Calculations with PET-OMAD-S in UPET 0.3.1 give the maximum zone-centre phonon frequency without LO shift and mean nearest-neighbour distance for the 20 crystals of space group P3m1 that contain tellurium in the table below. We include the mean atomic mass for reference. It comes from the chemical formula, not from the calculations. Calculations of this kind do not tell us whether all of these crystals can actually be made. Some of them exist only on paper.

| crystal | mean atomic mass (u) | max. phonon at Γ, no LO shift (cm⁻¹) | mean nearest-neighbour distance (Å) |
|---|---|---|---|
| AuBiTe2 | 165.3 | 130.95 | 2.8375 |
| Hg3Te2Se | 156.0 | 158.45 | 2.7369 |
| Hg6Te3Se2S | 148.0 | 237.32 | 2.6790 |
| CdPbTeSe | 131.5 | 166.39 | 2.7569 |
| HgZnTe2 | 130.3 | 171.48 | 2.6840 |
| ZnPbTeSe | 119.8 | 201.64 | 2.6622 |
| AgInTe2 | 119.5 | 182.01 | 2.7423 |
| ZnCd4HgTe4Se2 | 115.3 | 189.25 | 2.6944 |
| MgCd2Te3 | 105.3 | 251.07 | 2.8021 |
| Cd6Te3Se2S | 103.9 | 265.65 | 2.6636 |
| ZnBeCd4Te4Se2 | 99.4 | 529.29 | 2.5921 |
| MgCd2Te2Se | 97.2 | 245.42 | 2.7112 |
| Zn6Te3Se2S | 80.4 | 303.96 | 2.4707 |
| Zn4Te2SeS | 78.5 | 312.69 | 2.4659 |
| Zn5CdTe3S3 | 76.5 | 320.49 | 2.4401 |
| MgZn2TeSe2 | 73.4 | 278.26 | 2.4852 |
| Zn2TeS | 72.6 | 294.56 | 2.4218 |
| MgZn3Te2S2 | 67.5 | 342.89 | 2.4620 |
| Mg3CdTeS3 | 51.1 | 362.35 | 2.5006 |
| Mg2Zn2TeS3 | 50.4 | 385.78 | 2.4204 |

On the whole, the mean nearest-neighbour distance is larger where the mean atomic mass is higher, although this is a tendency and not a strict rule. Hg6Te3Se2S and MgCd2Te3 go against this. Although Hg6Te3Se2S has the higher mean atomic mass of the two (148.0 u and 105.3 u), its mean nearest-neighbour distance of 2.6790 Å is smaller than the 2.8021 Å of MgCd2Te3. A clear trend appears in Zn6Te3Se2S 2.4707 Å, Cd6Te3Se2S 2.6636 Å, Hg6Te3Se2S 2.6790 Å: as one element moves down its group, the mean nearest-neighbour distance goes up at each step.